Calculated gap between filled and empty levels, change in volume per atom and distance to the site's neighbours of point defects in crystals that contain oxygen

Calculated gap between filled and empty levels, change in volume per atom and distance to the site's neighbours for 10 point defects in crystals that contain oxygen are given in the table. The calculations used LDA as implemented in VASP 6.6.1.

| crystal | crystal structure | defect | gap between filled and empty levels (eV) | change in volume (%) | mean distance to neighbours (Å) |
|---|---|---|---|---|---|
| SiO2 | P4_2/mnm | Pd-doped, cell of 24 atoms | 1.3 | 4.099 | 1.918 |
| LiAsO3 | R-3 | Bi-doped, cell of 40 atoms | 2.7 | 3.807 | 2.082 |
| SbPO5 | C2/c | F-doped, cell of 28 atoms | 0.0 | 3.473 | 1.578 |
| GeSn3O8 | Immm | Bi-doped, cell of 24 atoms | 0.0 | 3.290 | 2.153 |
| MgZn4CdO6 | P3m1 | S-doped, cell of 36 atoms | 0.6 | 3.125 | 2.269 |
| LiAlO2 | R-3m | Zn-doped, cell of 64 atoms | 0.0 | 2.914 | 2.189 |
| Hf2SiSnO8 | I-4m2 | Bi-doped, cell of 48 atoms | 0.2 | 1.311 | 2.046 |
| ZrTi2Pb3O9 | Pmm2 | N-doped, cell of 30 atoms | 0.0 | 1.174 | 2.068 |
| LuScO3 | P3m1 | Al-doped, cell of 30 atoms | 3.7 | -0.190 | 1.790 |
| AlInO3 | R3c | Ge-doped, cell of 40 atoms | 0.0 | -0.421 | 2.070 |

Within this table, knowing the gap between filled and empty levels of a crystal tells one little about its change in volume per atom.